## Effective hole mass and band gap of crystals that contain germanium

The following table gives calculated effective hole mass and band gap for 9 crystals that contain germanium. The calculations used rev-vdW-DF2 and were carried out with CP2K 2026.2. The crystal structures were relaxed beforehand with PBEsol. The mean atomic mass is not a calculated result. It follows directly from the chemical formula.

```
crystal    structure  hole mass (mₑ)  band gap (eV)  mean atomic mass (u)
Si3GeO8          R-3             1.4            2.8                    24
Si3GeO8         Cmmm             1.3            3.8                    24
ZrSi4GeN8         Pm             1.3            2.5                    28
Si2GeN4       P2_1/m             1.1            3.7                    26
Si5GeN8           Pm             1.0            4.2                    23
Mg2GeO4       spinel             0.9            3.4                    26
MgGeN2          R-3m             0.7            2.4                    31
Si5Ge6Sn          Cm             0.1            0.3                    58
Ge4SnTe5          Cm             0.1            0.3                   105
```

Crystals with a larger effective hole mass tend to have a lower mean atomic mass, although the relation is not strict. ZrSi4GeN8 and Si5GeN8 run against the tendency: with an effective hole mass of 1.3 mₑ against 1.0 mₑ, ZrSi4GeN8 has the larger effective hole mass, whereas its mean atomic mass, 28 u against 23 u, is higher. Separating the 3 crystals that contain oxygen from the others gives mean values of the effective hole mass of 1.2 mₑ and 0.7 mₑ, respectively.